Here we turn to 14 point defects in crystals that contain germanium. Their change in volume per atom and distance to the site's neighbours, as listed in the table, come from calculations with r2SCAN performed in the unnamed code.

\begin{tabular}{lrrrr}
\hline
crystal & crystal structure & defect & change in volume (\%) & mean distance to neighbours (Å) \\
\hline
LaPd2Ge2 & I4/mmm & Zr-doped, cell of 25 atoms & -2.682 & 3.28 \\
Pt2Ge & P-62m & 16.7\% Pd & -0.720 & 2.72 \\
Mg2Ge & antifluorite & Cu-doped, cell of 48 atoms & -0.876 & 2.72 \\
Si5Ge6Sn & C2 & Sb-doped, cell of 48 atoms & 0.034 & 2.65 \\
Al6Ge5 & R-3c & P-doped, cell of 66 atoms & -0.385 & 2.58 \\
Fe3Ge & P6\_3/mmc & 8.33\% Ni & -0.450 & 2.57 \\
Ge3Sn & Pmn2\_1 & 4.17\% P & -0.025 & 2.53 \\
Ti4Co7Ge6 & Im-3m & 14.3\% Ru & 2.371 & 2.45 \\
Ge & P6\_3/mmc & Zn-doped, cell of 32 atoms & -0.104 & 2.43 \\
ZnCu2GeSe4 & I-42m & As-doped, cell of 32 atoms & -0.157 & 2.37 \\
Ge3SnC4 & Pm & Al-doped, cell of 32 atoms & 0.156 & 2.01 \\
Ge3C5 & P-43m & As-doped, cell of 64 atoms & 0.174 & 1.94 \\
Si2Ge3SnN8 & Pm & O-doped, cell of 28 atoms & 1.766 & 1.92 \\
Si3GeO8 & P2/m & Al-doped, cell of 48 atoms & 0.910 & 1.87 \\
\hline
\end{tabular}

Of the crystals listed, Ti4Co7Ge6 with 14.3% Ru has the largest change in volume per atom, at 2.371 %, and Zr-doped LaPd2Ge2 the smallest, at −2.682 %. Broadly speaking, change in volume per atom and distance to the site's neighbours move in opposite directions: the crystals whose change in volume per atom is larger mostly show a smaller distance to the site's neighbours. Counter to this trend, the change in volume per atom of Sb-doped Si5Ge6Sn (0.034 %) is larger than that of As-doped ZnCu2GeSe4 (−0.157 %), and yet the distance to the site's neighbours of Sb-doped Si5Ge6Sn (2.65 Å) is larger than that of As-doped ZnCu2GeSe4 (2.37 Å). A further exception is provided by Ti4Co7Ge6 with 14.3% Ru and Al-doped Ge3SnC4. Although Ti4Co7Ge6 with 14.3% Ru has the larger change in volume per atom (2.371 % against 0.156 %), its distance to the site's neighbours is larger than that of Al-doped Ge3SnC4 (2.45 Å against 2.01 Å). The 3 crystals that contain silicon have a mean change in volume per atom of 0.903 %, compared with −0.245 % for the rest.